# Estimated Vickers hardness and Debye temperature across a set of crystals that contain antimony

For 8 crystals that contain antimony I calculated the estimated Vickers hardness and Debye temperature with PET-MAD-S 1.6+D3(BJ), using UPET 0.3.1. The results are in the table.

| crystal | estimated Vickers hardness (GPa) | elastic Debye temperature (K) |
|---|---|---|
| Al5SbAs3P (Imm2) | 5.75 | 374.4 |
| Al3SbAsP (Imm2) | 5.57 | 369.1 |
| Al4SbAs3 (R3m) | 5.43 | 347.6 |
| Ga2In2Sb3P (C2) | 4.22 | 243.5 |
| AlIn3Sb2P2 (C2) | 3.89 | 248.6 |
| Ga3In2Sb5 (I-4m2) | 3.68 | 219.8 |
| GaIn4Sb4P (Cm) | 3.57 | 217.3 |
| In4SbAs3 (P-43m) | 3.39 | 214.7 |

Crystals with a higher estimated Vickers hardness mostly had a higher Debye temperature as well. Ga2In2Sb3P and AlIn3Sb2P2 did not fit this. The estimated Vickers hardness of Ga2In2Sb3P was higher (4.22 GPa against 3.89 GPa), but its Debye temperature was lower, 243.5 K against 248.6 K. I split the table into the 5 crystals that contain indium and the remainder. The mean estimated Vickers hardness was 3.75 GPa for the first group and 5.58 GPa for the second. The estimated Vickers hardness ranged from 3.39 GPa for In4SbAs3 up to 5.75 GPa for Al5SbAs3P.